Each row is one of 15 crystals of space group C2/m. The density and volume per atom come from calculations with PBEsol. The program was the unnamed code.

```
crystal	density (g/cm³)	volume per atom (Å³)
Mg5Zn2O7	4.570	9.455
Nb2VN3	7.828	9.856
YScGa6N8	6.597	10.450
Si2C	3.260	11.576
Na2Cu2WO6	5.568	12.280
Sc4CoIr7	13.764	15.928
NbAs2	7.588	17.707
In3Ag5O4	7.118	18.425
Bi4PIO4	9.108	19.285
Cd3Se2S	6.791	21.488
TiMo2SnSe8	6.154	22.267
Ge8Te4Se3S	6.080	23.221
NbTe2	7.604	25.340
La5Si5I3	5.500	28.236
Ba2SrCaLi4Bi4	5.990	29.248
```

Of all the crystals here, Ba2SrCaLi4Bi4 has the largest volume per atom: 29.248 Å³. At the other end sits Mg5Zn2O7, with 9.455 Å³. The density says little about the volume per atom here. The two do not follow each other in any clear way. A useful rule: density equals mean atomic mass over volume per atom. In u and Å³, the factor 1.6605 converts the result to g/cm³. A near match in density (5.568 g/cm³ for Na2Cu2WO6, 5.500 g/cm³ for La5Si5I3) does not mean a near match in volume per atom. Here it is 12.280 Å³ against 28.236 Å³.